Mean nearest-neighbour distance and formation energy across crystals that contain niobium

The table below collects the mean nearest-neighbour distance and formation energy for 6 crystals that contain niobium, computed with optPBE-vdW in VASP 6.6.1. The mean atomic mass column isn't a calculated result, since it simply follows from the formula.

| crystal | structure | mean nearest-neighbour distance (Å) | formation energy (eV/atom) | mean atomic mass (u) |
|---|---|---|---|---|
| TiNb2AlC2 | P6_3/mmc | 2.2918 | -0.743 | 47.45 |
| Ti2NbSi4Ge2 | C222 | 2.5934 | -0.391 | 49.58 |
| HfNbN2 | P6_3/mmc | 2.2459 | -1.484 | 74.85 |
| TaNbBi2O8 | P2 | 2.0189 | -2.398 | 68.32 |
| NbBiO4 | P2/c | 2.0101 | -2.357 | 60.98 |
| NbSn3S8 | P-3m1 | 2.5535 | -0.623 | 58.79 |

Nothing in the table has a mean nearest-neighbour distance above that of Ti2NbSi4Ge2, 2.5934 Å, or below that of NbBiO4, 2.0101 Å. As a rough rule in this table, a larger mean nearest-neighbour distance goes along with a higher formation energy, with some exceptions. Not every pair fits. With 2.0189 Å, TaNbBi2O8 has a larger mean nearest-neighbour distance than NbBiO4 (2.0101 Å), and still its formation energy of -2.398 eV/atom is lower than that of NbBiO4, -2.357 eV/atom.